We calculated the maximum atomic spin moment and density of states near the Fermi level of 11 point defects in crystals that contain cobalt with HSE06 in the unnamed code, and the results are listed below. For the geometry, we relied on structures that had already been relaxed with PBEsol.

| crystal | crystal structure | defect | max. spin moment of an atom (μB) | DOS within 0.4 eV of the Fermi level (states/eV per atom) |
|---|---|---|---|---|
| CoSi | CsCl type | In-doped, cell of 32 atoms | 1.13 | 0.1 |
| TaAlCo2 | Heusler | Hg-doped, cell of 32 atoms | 1.34 | 0.3 |
| NbAlCo2 | Heusler | Al-on-Nb antisite, cell of 32 atoms | 1.38 | 0.3 |
| HfCo2Sn | Heusler | Ni-doped, cell of 32 atoms | 1.49 | 0.1 |
| Co | fcc | Pb-doped, cell of 27 atoms | 1.98 | 0.4 |
| In2CoAu2 | P3m1 | middle pair of Cu dopants, cell of 30 atoms | 2.02 | 0.2 |
| TaCo2 | cubic Laves | V-doped, cell of 24 atoms | 2.17 | 0.7 |
| Co3Rh | Cu3Au type | Cu-doped, cell of 32 atoms | 2.18 | 0.4 |
| FeCo2Si | Heusler | Ru-doped, cell of 32 atoms | 3.32 | 0.1 |
| Fe2Co3Ge | P-3m1 | Ni-doped, cell of 36 atoms | 3.33 | 0.1 |
| MnAlCo2 | Heusler | Ir-doped, cell of 32 atoms | 3.51 | 0.4 |

The maximum atomic spin moment does not follow the density of states near the Fermi level in any obvious way across this set of crystals.